All entries in the table come from PBEsol calculations in VASP and give the density, maximum atomic spin moment and volume per atom of 8 crystals that contain oxygen.

```
crystal     structure  density (g/cm³)  max. spin moment of an atom (μB)  volume per atom (Å³)
TiAlSb2O6        Pmm2             5.68                               0.5                 12.11
Li2NiSiO4        Fmm2             3.43                               1.5                  9.95
Ba2LaCo3O7       Pmmm             6.80                               2.0                 13.19
MnCoW2O8           P2             7.80                               4.1                 10.81
CoO              R-3m             7.13                               2.3                  8.72
Hf2NbFeO8        Cmm2             7.49                               4.0                 11.71
HfTi2MoO8        Pmmm             6.20                               1.5                 11.12
Fe2BiAsO6          R3             6.98                               3.5                 11.69
```

The maximum atomic spin moment is largest for MnCoW2O8, at 4.1 μB, and smallest for TiAlSb2O6, at 0.5 μB. Across the table, a higher density and a larger maximum atomic spin moment generally occur together. TiAlSb2O6 runs against this trend: its density is higher than that of Li2NiSiO4 (5.68 g/cm³ against 3.43 g/cm³), yet its maximum atomic spin moment is smaller (0.5 μB against 1.5 μB).